## Calculated gap between filled and empty levels, maximum shift of a host atom and outward shift of the neighbours for point defects in crystals that contain hafnium

Calculations with PBEsol in VASP 6.6.1 provide the gap between filled and empty levels, maximum shift of a host atom and outward shift of the neighbours of the 19 point defects in crystals that contain hafnium compiled below.

```
crystal      crystal structure                                               defect  gap between filled and empty levels (eV)  max. shift of a host atom (Å)  mean outward shift of neighbours (Å)
HfTi4Pb5O15                 Cm           Ti vacancy (site 2 of 4), cell of 24 atoms                                     1.090                          1.254                                 0.259
HfSi2N4                    R3m           Si vacancy (3-fold site), cell of 27 atoms                                     1.936                          1.174                                 0.364
HfSn3S8                   R-3m    Sn-on-S antisite (next to 3 Sn), cell of 24 atoms                                     0.000                          0.445                                 0.025
HfSeS                        –                  Hf vacancy, sheet, cell of 35 atoms                                     0.060                          0.437                                 0.170
ZrHfTe2Se2                P2/m                         Se vacancy, cell of 23 atoms                                     0.000                          0.363                                 0.355
HfSi5N8                    I-4           N vacancy (next to 2 Si), cell of 27 atoms                                     0.084                          0.329                                -0.049
Zr3HfO8                  P-42m           Zr vacancy (site 1 of 2), cell of 23 atoms                                     0.156                          0.285                                 0.056
ZrHfO4                   I-4m2                         Zr vacancy, cell of 29 atoms                                     0.205                          0.273                                 0.197
Hf4Ni4Si3Pb              P-43m           Hf vacancy (site 1 of 2), cell of 23 atoms                                     0.000                          0.165                                -0.165
Hf3Sn3N8                  R-3m  N vacancy (next to 2 Hf and 2 Sn), cell of 27 atoms                                     0.000                          0.160                                 0.016
HfTiO4                  P2_1/m                  Ti-on-Hf antisite, cell of 24 atoms                                     3.074                          0.157                                -0.092
HfSiC2                  P6_3mc                         Hf vacancy, cell of 31 atoms                                     0.000                          0.148                                 0.048
SrHfCu10                P6/mmm           Cu vacancy (site 1 of 3), cell of 35 atoms                                     0.000                          0.131                                -0.116
HfTi3O8                     Cm    Hf-on-Ti antisite (site 3 of 3), cell of 36 atoms                                     2.433                          0.109                                 0.079
HfZnCu2S4                  I-4                  Zn-on-Hf antisite, cell of 32 atoms                                     0.000                          0.105                                -0.075
Hf2SiGeO8                  I-4    Ge-on-Hf antisite (site 2 of 2), cell of 24 atoms                                     1.801                          0.077                                -0.040
HfTi3Ni4Si4              P-43m    Ni-on-Si antisite (site 2 of 2), cell of 24 atoms                                     0.000                          0.070                                 0.065
Ba2HfTiO6                Fm-3m                  Hf-on-Ti antisite, cell of 40 atoms                                     2.472                          0.055                                 0.055
ZrHfSe4                      –           Hf-on-Zr antisite, sheet, cell of 36 atoms                                     0.347                          0.021                                -0.020
```

The Zr vacancy in Zr3HfO8 (0.056 Å) and the Hf-on-Ti antisite in Ba2HfTiO6 (0.055 Å) are nearly matched in outward shift of the neighbours. Their gap between filled and empty levels, by contrast, is 0.156 eV and 2.472 eV, respectively. Within the present data, the outward shift of the neighbours gives no clear indication of the gap between filled and empty levels. Averaged over the 5 crystals that contain titanium, the gap between filled and empty levels is 1.814 eV. For the remaining crystals, the mean is 0.328 eV.